Below are 10 point defects in crystals that contain sulfur with their distance to the site's neighbours and change in volume per atom, calculated with PBE+D3(BJ) using VASP 6.6.1.

| crystal | crystal structure | defect | mean distance to neighbours (Å) | change in volume (%) |
|---|---|---|---|---|
| WMoSe2S2 | R3m | Sb-doped, cell of 24 atoms | 2.7185 | 1.12 |
| Pt2Se3S | P3m1 | 16.7% I | 2.7658 | 5.28 |
| NbMoS4 | Pmma | Ta-doped, cell of 24 atoms | 2.4438 | 0.23 |
| GaInS2 | P6_3mc | 25% Pb | 2.8536 | 2.37 |
| WMoSeS3 | P3m1 | 16.7% Cl | 2.5823 | 1.07 |
| HfSnS4 | P3m1 | As-doped, cell of 24 atoms | 2.6794 | -0.99 |
| In2SeS | P-6m2 | 6.25% Zn | 2.4526 | -2.05 |
| NbTeS | P-6m2 | Bi-doped, cell of 24 atoms | 2.9214 | 4.57 |
| Mo4Se5S3 | P3m1 | N-doped, cell of 36 atoms | 2.0028 | -0.87 |
| PtSnSe2S2 | Pm | Ga-doped, cell of 24 atoms | 2.5449 | -3.97 |

Ordering the crystals by rising distance to the site's neighbours puts them roughly in order of rising change in volume per atom too. Ga-doped PtSnSe2S2 and N-doped Mo4Se5S3 run the other way. The distance to the site's neighbours of Ga-doped PtSnSe2S2, at 2.5449 Å, is larger than the 2.0028 Å of N-doped Mo4Se5S3, yet the change in volume per atom of Ga-doped PtSnSe2S2 is smaller, at -3.97 % against -0.87 %. As-doped HfSnS4 and Ta-doped NbMoS4 are another exception. As-doped HfSnS4 has the larger distance to the site's neighbours (2.6794 Å against 2.4438 Å), yet its change in volume per atom is smaller than that of Ta-doped NbMoS4: -0.99 % against 0.23 %.